Overview of maximum zone-centre phonon frequency without LO shift and mean nearest-neighbour distance in crystals of four elements

For 7 crystals of four elements, the table gives the maximum zone-centre phonon frequency without LO shift and mean nearest-neighbour distance calculated with PET-OMat-S in UPET.

```
crystal	structure	max. phonon at Γ, no LO shift (cm⁻¹)	mean nearest-neighbour distance (Å)
AlAuHg2S4	I-42m	394.61	2.396
Co2SbAsS2	P2_1	364.71	2.337
ScTaPb2O6	C2/m	779.74	2.143
Al2FeBi3O9	P4/mmm	746.77	2.048
Hf2NbGeO8	Amm2	724.84	2.008
TiTaNb2O8	Cm	851.87	1.937
AlIn2BN4	Pm	984.39	1.793
```

With 984.39 cm⁻¹, AlIn2BN4 has the highest maximum zone-centre phonon frequency without LO shift listed, while Co2SbAsS2 has the lowest at 364.71 cm⁻¹. Where the maximum zone-centre phonon frequency without LO shift is higher, the mean nearest-neighbour distance tends to be smaller. ScTaPb2O6 and Hf2NbGeO8 go against this tendency. The maximum zone-centre phonon frequency without LO shift of ScTaPb2O6 is higher (779.74 cm⁻¹ against 724.84 cm⁻¹), but its mean nearest-neighbour distance is larger (2.143 Å against 2.008 Å). Averaged over the 4 crystals that contain oxygen, the maximum zone-centre phonon frequency without LO shift is 775.81 cm⁻¹. For the rest it is 581.24 cm⁻¹. It remains open from these calculations whether each crystal can be made. Several of them exist only on paper.